The table below lists longitudinal speed of sound, bulk modulus and transverse speed of sound for 8 crystals that contain hafnium, all calculated with SevenNet-l3i5 in SevenNet.

| crystal | structure | longitudinal speed of sound (km/s) | bulk modulus (GPa) | transverse speed of sound (km/s) |
|---|---|---|---|---|
| Hf4TiN5 | R-3m | 5.846 | 259.59 | 3.1 |
| ZrHfTi2N4 | C2/m | 7.164 | 249.19 | 3.9 |
| HfTiN2O | Cc | 6.430 | 206.78 | 3.3 |
| Zr2Hf3B4N | R3m | 5.849 | 194.34 | 3.2 |
| HfGeO4 | I-4m2 | 5.910 | 166.94 | 2.8 |
| Ba3Zr2HfO9 | Cmmm | 6.404 | 151.45 | 3.7 |
| Zr3Hf2S10 | C2/m | 5.376 | 103.90 | 2.7 |
| HfTiCl6 | Fm-3m | 4.828 | 43.15 | 2.6 |

Of all crystals in the table, ZrHfTi2N4 has the highest transverse speed of sound (3.9 km/s) and HfTiCl6 the lowest transverse speed of sound (2.6 km/s). On the whole, crystals with a higher longitudinal speed of sound also have a higher transverse speed of sound, though not every pair follows this. Not every pair follows it. For HfTiN2O the longitudinal speed of sound is 6.430 km/s and for Ba3Zr2HfO9 it is 6.404 km/s, but the transverse speed of sound of HfTiN2O (3.3 km/s) is lower than that of Ba3Zr2HfO9 (3.7 km/s). Among the crystals, 4 contain zirconium. Their mean transverse speed of sound is 3.4 km/s, against 3.0 km/s for the remaining ones.